Calculated mean nearest-neighbour distance and minimum optical phonon frequency are tabulated for 14 crystals that contain lead. Calculations were done with PBE in VASP 6.6.1.

| crystal | structure | mean nearest-neighbour distance (Å) | min. optical phonon at Γ (cm⁻¹) |
|---|---|---|---|
| SiPbC2 | P3m1 | 2.025 | 137.1 |
| La2SnPbO6 | R-3 | 2.207 | 73.8 |
| Si6SnPb | P-42m | 2.465 | 58.6 |
| MgPb2SeS2 | P-3m1 | 2.869 | 48.4 |
| ZnPbSeS | R3m | 2.539 | 38.8 |
| Pb5SeS4 | R-3m | 3.016 | 28.1 |
| CdPbS2 | R3m | 2.645 | 23.0 |
| PbTiO3 | R32 | 2.066 | 21.9 |
| Cd2PbSe2S | I-4m2 | 2.692 | 19.8 |
| Pb6Se5S | C2/m | 3.059 | 18.9 |
| Pb2TeS | P-4m2 | 2.954 | 15.8 |
| PbSe | wurtzite | 3.008 | 15.8 |
| Li4PbSe2I2 | P4/mmm | 2.700 | 14.2 |
| SnPbCl4 | R-3m | 3.020 | -32.0 |

A higher minimum optical phonon frequency mostly goes with a smaller mean nearest-neighbour distance here. Against this trend, the mean nearest-neighbour distance of MgPb2SeS2 (2.869 Å) is larger than that of PbTiO3 (2.066 Å), even though the minimum optical phonon frequency of MgPb2SeS2 (48.4 cm⁻¹) is higher than that of PbTiO3 (21.9 cm⁻¹). Of all entries, SiPbC2 has the highest minimum optical phonon frequency (137.1 cm⁻¹) and SnPbCl4 the lowest (-32.0 cm⁻¹). A negative entry in the frequency table stands for an imaginary frequency, which shows that this form of the structure is not stable.